**Change in volume per atom, distance to the site's neighbours and gap between filled and empty levels of point defects in crystals that contain gallium**

For 10 point defects in crystals that contain gallium we calculated the change in volume per atom, distance to the site's neighbours and gap between filled and empty levels with r2SCAN, using the unnamed plane-wave code. The results are collected in the table below.

| crystal | crystal structure | defect | change in volume (%) | mean distance to neighbours (Å) | gap between filled and empty levels (eV) |
|---|---|---|---|---|---|
| ZnGa2S4 | I-4 | N-doped, cell of 35 atoms | -1.748 | 1.960 | 1.0 |
| CaGa2O4 | spinel | Cd-doped, cell of 28 atoms | -0.635 | 2.138 | 3.1 |
| Ga3InSb4 | R3m | Hg-doped, cell of 32 atoms | 0.814 | 2.760 | 0.0 |
| AlGaIn2Sb4 | Cm | Ge-doped, cell of 32 atoms | 0.945 | 2.735 | 0.0 |
| GaIn3SbP3 | R3m | Cd-doped, cell of 32 atoms | 1.097 | 2.626 | 0.0 |
| GaIn3As2P2 | R3m | Se-doped, cell of 32 atoms | 1.271 | 2.662 | 0.0 |
| Ga2In2AsP3 | Cmm2 | Sb-doped, cell of 32 atoms | 1.488 | 2.662 | 0.9 |
| GaP | zinc blende | Sc-doped, cell of 32 atoms | 1.841 | 2.521 | 1.7 |
| GaN | zinc blende | Bi-doped, cell of 54 atoms | 2.588 | 2.251 | 0.5 |
| ScGa2N3 | P6_3mc | As-doped, cell of 48 atoms | 2.848 | 2.379 | 1.3 |

Of the crystals in the table, 5 contain indium. Their mean gap between filled and empty levels is 0.2 eV, whereas the remaining crystals average 1.5 eV. In general, the gap between filled and empty levels tends to be smaller where the distance to the site's neighbours is larger. The comparison of Sc-doped GaP with N-doped ZnGa2S4 runs counter to this trend. Although Sc-doped GaP has the larger distance to the site's neighbours of the two (2.521 Å against 1.960 Å), its gap between filled and empty levels is larger (1.7 eV against 1.0 eV).